Using VASP at the PBE level, I obtained the lattice parameter a and density of 10 crystals of space group Pm-3m that contain carbon, as listed below. I did not calculate the mean atomic mass. It is fixed by the chemical formula alone.

```
crystal  a (Å)  density (g/cm³)  mean atomic mass (u)
Sc3InC   4.557             4.59                  52.3
Y3InC    4.922             5.48                  78.7
La3InC   5.243             6.26                 108.7
LiCo3C   3.721             6.31                  39.1
ScCo3C   3.807             7.03                  46.8
Mn3AsC   3.807             7.57                  50.3
Nb4CN3   4.435             8.10                  53.2
Zr3TaC4  4.644             8.34                  62.8
Mn3SnC   3.889             8.34                  59.1
Ir4C     4.074            19.17                 156.2
```

In this table La3InC has the largest lattice parameter a, 5.243 Å, and LiCo3C the smallest, 3.721 Å. Crystals with a larger lattice parameter a mostly have a higher mean atomic mass as well.

The tendency does not hold for Zr3TaC4 and Ir4C: although the lattice parameter a of Zr3TaC4 (4.644 Å) is larger than that of Ir4C (4.074 Å), the mean atomic mass of Zr3TaC4 (62.8 u) is lower than that of Ir4C (156.2 u). Comparing Sc3InC with Mn3SnC gives another exception: although Sc3InC has the larger lattice parameter a, 4.557 Å against 3.889 Å, its mean atomic mass (52.3 u) is lower than that of Mn3SnC (59.1 u). When I follow one element down its group, the lattice parameter a increases without exception: Sc3InC 4.557 Å, Y3InC 4.922 Å, La3InC 5.243 Å.